# Computed Fermi velocity, density of states near the Fermi level and volume per atom for a set of crystals of space group P-3m1

I calculated the Fermi velocity, density of states near the Fermi level and volume per atom of 8 crystals of space group P-3m1 with vdW-DF-cx, using SIESTA, and the values are collected below.

| crystal | mean Fermi velocity (×10⁵ m/s) | DOS within 0.2 eV of the Fermi level (states/eV per atom) | volume per atom (Å³) |
|---|---|---|---|
| Cu2Ag | 11.609 | 0.28 | 13.402 |
| RuMo | 4.431 | 0.91 | 14.573 |
| AuPdSn2 | 9.816 | 0.36 | 21.588 |
| AgAuSn2 | 10.521 | 0.37 | 23.183 |
| CdAuSn2 | 8.711 | 0.35 | 25.217 |
| InAuSn2 | 9.327 | 0.37 | 26.361 |
| YBr | 2.089 | 1.32 | 29.537 |
| YI | 2.089 | 1.39 | 34.180 |

Crystals with a higher Fermi velocity mostly have a smaller volume per atom. An exception to this tendency: AgAuSn2 has a Fermi velocity of 10.521 ×10⁵ m/s, above the 4.431 ×10⁵ m/s of RuMo, but its volume per atom (23.183 Å³) is larger than that of RuMo (14.573 Å³). The volume per atom ranges from 13.402 Å³ for Cu2Ag to 34.180 Å³ for YI.